Results for crystals of two elements: density and volume per atom

The values in this table come from MACE-MPA-0 calculations in MACE and cover the density and volume per atom of 14 crystals of two elements. The mean atomic mass in the table follows from the formula and is not a calculated result.

```
crystal	density (g/cm³)	volume per atom (Å³)	mean atomic mass (u)
AuPt (CsCl type)	19.2	16.956	196
BaAu5 (P6/mmm)	13.0	23.854	187
ReMo4 (C2/m)	12.2	15.505	114
NiRu2 (C2/m)	11.1	12.965	87
WSb2 (Fdd2)	10.1	23.489	142
Ni2C (I4/mcm)	8.2	8.750	43
Fe3Co2 (C2/m)	8.1	11.688	57
Fe3Co (Cu3Au type)	8.0	11.766	57
Ni4B3 (C2/c)	7.5	8.427	38
AlRh (P3m1)	7.4	14.582	65
InBi (wurtzite)	6.8	39.300	162
TeO2 (P2_12_12_1)	5.2	16.978	53
Al2Ga (P-3m1)	4.0	17.142	41
NaO (P-62m)	2.4	13.295	19
```

The highest density belongs to AuPt (19.2 g/cm³), the lowest to NaO (2.4 g/cm³). The table shows a tendency for the mean atomic mass to increase along with the density. Counter to this tendency, the mean atomic mass of Ni2C (43 u) is lower than that of InBi (162 u), even though the density of Ni2C is higher (8.2 g/cm³ vs 6.8 g/cm³). The heavier atoms of InBi would on their own raise the density, but the volume per atom of InBi, 39.300 Å³, exceeds that of Ni2C, 8.750 Å³, by enough to make InBi the less dense crystal.